**Net spin moment per atom, formation energy and volume per atom for crystals that contain copper**

Calculated values of net spin moment per atom, formation energy and volume per atom follow for 13 crystals that contain copper. Method: PBE+U. Program: VASP 6.6.1.

\begin{tabular}{lrrr}
\hline
crystal & net moment per atom (μB) & formation energy (eV/atom) & volume per atom (Å³) \\
\hline
GdCu2Sn2 (P4/nmm) & 0.00 & -0.35 & 21.00 \\
GdCuS2 (P2\_1/c) & 0.00 & -1.61 & 19.23 \\
Rb4NiCuF8 (I4/mcm) & 0.21 & -2.63 & 17.50 \\
CrCu4F7 (R3m) & 0.00 & -1.78 & 14.86 \\
MnCuSbO4 (Pnma) & 0.74 & -1.49 & 13.78 \\
Gd3Cu11B4 (P6/mmm) & 1.29 & -0.01 & 13.42 \\
Mn2Cu3AgF12 (Cmmm) & 0.33 & -2.15 & 12.89 \\
VCuP2O8 (P2\_1/m) & 0.00 & -2.33 & 12.23 \\
VCdCu5O6 (Cc) & 0.00 & -1.15 & 11.81 \\
NiCu3O4 (Pmn2\_1) & 0.13 & -0.75 & 11.62 \\
V4Cu2O11 (C2/m) & 0.00 & -1.98 & 11.55 \\
V4Co7CuO16 (Pmm2) & 0.07 & -1.76 & 10.95 \\
V2FeCuO6 (R3) & 0.70 & -1.92 & 10.45 \\
\hline
\end{tabular}

No clear pattern links the volume per atom to the net spin moment per atom among these crystals.